For 15 crystals that contain silicon, the band gap and mean nearest-neighbour distance were calculated with PBE+D3 in SIESTA. The values are given below. Unlike the other columns, the mean atomic mass is fixed by the formula.

| crystal | mean atomic mass (u) | band gap (eV) | mean nearest-neighbour distance (Å) |
|---|---|---|---|
| LaAlSi (I4_1md) | 64.66 | 0.0 | 2.708 |
| SiGe5Sn2 (Fmm2) | 78.58 | 0.0 | 2.532 |
| SiGe5Sn2 (Aem2) | 78.58 | 0.0 | 2.522 |
| SiGe5Sn2 (I-4) | 78.58 | 0.0 | 2.519 |
| Mg2SiSnP4 (I-4) | 39.91 | 1.6 | 2.372 |
| Mg3SiSn2N6 (P31m) | 35.21 | 0.0 | 1.926 |
| SiC (zinc blende) | 20.05 | 1.4 | 1.900 |
| Mg2SiO4 (Pbam) | 20.10 | 4.4 | 1.884 |
| Mg3Si2SnN6 (P31m) | 27.65 | 0.4 | 1.857 |
| Na2ZnSiO4 (C222_1) | 25.43 | 3.3 | 1.850 |
| Al2Ga2SiO8 (C2/m) | 26.88 | 3.2 | 1.833 |
| ZnSiN2 (R3m) | 30.37 | 0.7 | 1.789 |
| Si2SnS2O4 (P1) | 33.67 | 1.6 | 1.788 |
| SiO2 (C2) | 20.03 | 6.3 | 1.639 |
| SiO2 (P6_222) | 20.03 | 5.6 | 1.626 |

- Mean band gap: 4.1 eV for the 6 crystals that contain oxygen, 0.5 eV for all others.
- A larger band gap tends to go with a lower mean atomic mass, though not in every case.
- An exception is Mg2SiSnP4: its band gap is larger than that of Mg3Si2SnN6 (1.6 eV against 0.4 eV), yet its mean atomic mass is higher (39.91 u against 27.65 u).

Calculations of this kind do not show whether all of these crystals can be made. Some of them exist only on paper.